Minimum direct gap and mean nearest-neighbour distance of 18 crystals of space group Cm, from rev-vdW-DF2 calculations in VASP 6.6.1. Mean atomic mass comes from the formula alone.

```
crystal	mean atomic mass (u)	minimum direct gap (eV)	mean nearest-neighbour distance (Å)
GeBiSbTe4	130.5	0.3	2.99
Ge2Sb4Te5Se3	107.7	0.4	2.92
Sb4Te4SeS	110.8	0.3	2.92
Bi3SbTeSe3S2	117.7	0.3	2.86
GeBiSbSe4	102.8	0.4	2.79
W4Te7Se	142.3	0.9	2.69
In8Te2Se3S3	94.2	0.2	2.65
GeBiSbS4	75.9	0.3	2.65
W3MoTe4Se4	122.8	1.0	2.61
GaBiTeSe2	112.8	0.6	2.58
Cd3HgS4	83.3	0.5	2.55
MgPbS2	73.9	1.3	2.55
Ge4TeSeS2	70.2	0.9	2.51
W4TeSe4S3	106.3	1.2	2.49
ZnSn7O8	64.0	0.6	2.14
MgSn3O4	55.6	1.4	2.10
Mg2CdGeO4	37.2	1.1	2.06
WMo3O12	41.5	2.5	1.78
```

The largest minimum direct gap belongs to WMo3O12 at 2.5 eV, the smallest minimum direct gap to In8Te2Se3S3 at 0.2 eV. Minimum direct gap tends to fall as mean nearest-neighbour distance rises in this table. Against the trend, Ge2Sb4Te5Se3 has a larger mean nearest-neighbour distance than In8Te2Se3S3, 2.92 Å against 2.65 Å, while its minimum direct gap of 0.4 eV is larger than the 0.2 eV of In8Te2Se3S3.